Crystals of space group Imm2 that contain oxygen: mean nearest-neighbour distance and effective hole mass

For 12 crystals of space group Imm2 that contain oxygen, I computed the mean nearest-neighbour distance and effective hole mass with VASP at the PBE level, and the results are collected in the following table.

```
crystal       mean nearest-neighbour distance (Å)  hole mass (mₑ)
MgZn6O7                                      2.00            0.52
BeCd2O3                                      1.86            0.34
Zr2SiGeO8                                    1.88            1.82
BaHfAl2O6                                    2.00            1.19
ScTa2GaO8                                    1.99            2.19
LuScTa2O8                                    2.00            2.25
ZrTi2GeO8                                    1.95            2.09
Hf2SiSnO8                                    1.93            1.98
Mg4Zn3O7                                     2.13            2.16
Zn6CdO7                                      2.02            0.25
Mg2Zn2SiGeO8                                 1.84            1.21
CaZn6O7                                      2.02            1.23
```

The mean nearest-neighbour distance ranges from 1.84 Å for Mg2Zn2SiGeO8 to 2.13 Å for Mg4Zn3O7. In this table, the mean nearest-neighbour distance and the effective hole mass show no clear relation to each other. BaHfAl2O6 and ScTa2GaO8 have nearly the same mean nearest-neighbour distance (2.00 Å and 1.99 Å), yet their effective hole masses differ clearly: 1.19 mₑ against 2.19 mₑ.